Density of states near the Fermi level and Fermi velocity across crystals of space group P4/mmm

For 8 crystals of space group P4/mmm I calculated the density of states near the Fermi level and Fermi velocity with r2SCAN, using Quantum ESPRESSO 7.5, and collected the results below. The crystal structures were relaxed with PBEsol beforehand. Mean atomic mass is listed for reference. It follows from the formula.

| crystal | mean atomic mass (u) | DOS within 0.2 eV of the Fermi level (states/eV per atom) | mean Fermi velocity (×10⁵ m/s) |
|---|---|---|---|
| Hf2CN | 95.75 | 0.22 | 9.239 |
| Zr2CN | 52.12 | 0.23 | 8.717 |
| HfNbCN | 74.35 | 0.34 | 8.356 |
| TaMo3 | 117.20 | 0.44 | 7.347 |
| IrRu | 146.64 | 0.84 | 7.244 |
| ZrNbC2 | 52.04 | 0.29 | 7.238 |
| HfMoN2 | 75.61 | 0.58 | 5.054 |
| Co2NiPt | 92.91 | 0.78 | 3.855 |

Fermi velocity and density of states near the Fermi level tend to move in opposite directions here. The crystals with a higher Fermi velocity mostly show a lower density of states near the Fermi level. Compare TaMo3 and ZrNbC2: TaMo3 has a Fermi velocity of 7.347 ×10⁵ m/s and ZrNbC2 one of 7.238 ×10⁵ m/s, so TaMo3 has the higher Fermi velocity. Its density of states near the Fermi level is higher, though: 0.44 states/eV per atom for TaMo3, 0.29 states/eV per atom for ZrNbC2. IrRu has the highest density of states near the Fermi level in the table at 0.84 states/eV per atom, and Hf2CN the lowest at 0.22 states/eV per atom.